Reading a table of crystals that contain lanthanum: densities of states near the Fermi level

The densities of states near the Fermi level of 7 crystals that contain lanthanum appear in the table that follows. They come from calculations with r2SCAN, carried out in VASP. Before these calculations were made, each structure was relaxed using PBEsol. The mean atomic mass listed here is fixed by the formula and is not part of the computed data.

| crystal | structure | DOS within 0.2 eV of the Fermi level (states/eV per atom) | mean atomic mass (u) |
|---|---|---|---|
| CsLaTi2Te6 | P-6m2 | 0.47 | 113 |
| CsLaTi2Se6 | P-6m2 | 0.32 | 84 |
| LaIrSi3 | I4mm | 0.30 | 83 |
| La2HgGeO6 | P4/mmm | 0.42 | 65 |
| CsLaTi2S6 | P-6m2 | 0.21 | 56 |
| LaVSO2 | P4/mmm | 0.40 | 51 |
| LaVO3 | cubic perovskite | 0.55 | 48 |

No crystal in the table exceeds the density of states near the Fermi level of LaVO3, which is 0.55 states/eV per atom, and none falls below that of CsLaTi2S6, which is 0.21 states/eV per atom. Knowing the density of states near the Fermi level of a crystal in this table tells us little about its mean atomic mass. Averaged over the 3 crystals that contain oxygen, the density of states near the Fermi level comes to 0.46 states/eV per atom, compared with 0.33 states/eV per atom for the rest.